**Calculated volume per atom and density for crystals of three elements**

The table below lists volume per atom and density for 12 crystals of three elements, calculated with PET-MAD-S 1.6 in UPET 0.3.1. Unlike the other columns, the mean atomic mass is taken from the formula rather than calculated.

```
crystal,structure,volume per atom (Å³),mean atomic mass (u),density (g/cm³)
Cd2SnTe3,I4/mmm,29.489,121,6.8
Ca3PCl3,Pm-3m,26.264,37,2.3
Cd5SeS4,R3m,26.018,77,4.9
Al2InAs3,I-4m2,24.630,66,4.4
CaCuAs,P4/nmm,19.407,60,5.1
Y2Cl3F3,P-6m2,16.997,43,4.2
GaIn5N6,Cm,14.818,61,6.8
HfTi3Si8,C222,14.476,46,5.2
ZrHfO4,I-4m2,14.214,56,6.5
SrZrO3,I4/mcm,13.880,45,5.4
BaSiF6,P2/m,13.689,35,4.2
Sc3GaN4,Pmm2,12.776,33,4.2
```

Broadly, a higher density comes with a higher mean atomic mass in this table, although the pattern is not strict. For ZrHfO4 and Cd5SeS4 the order is different: ZrHfO4 has the higher density (6.5 g/cm³ versus 4.9 g/cm³), while its mean atomic mass (56 u) is lower than that of Cd5SeS4 (77 u). Density is mean atomic mass divided by volume per atom. The atoms of Cd5SeS4 are heavier than those of ZrHfO4, but they also occupy 26.018 Å³ each compared with 14.214 Å³. The larger volume per atom is therefore what makes Cd5SeS4 the less dense crystal. SrZrO3 and Al2InAs3 form another exception: SrZrO3 has the higher density (5.4 g/cm³ against 4.4 g/cm³), yet its mean atomic mass, 45 u, is lower than the 66 u of Al2InAs3. Al2InAs3 has the heavier atoms, yet it is less dense than SrZrO3. The volume per atom settles this: 24.630 Å³ for Al2InAs3 against 13.880 Å³ for SrZrO3. Because density is mass per atom over volume per atom, the larger volume is the whole reason.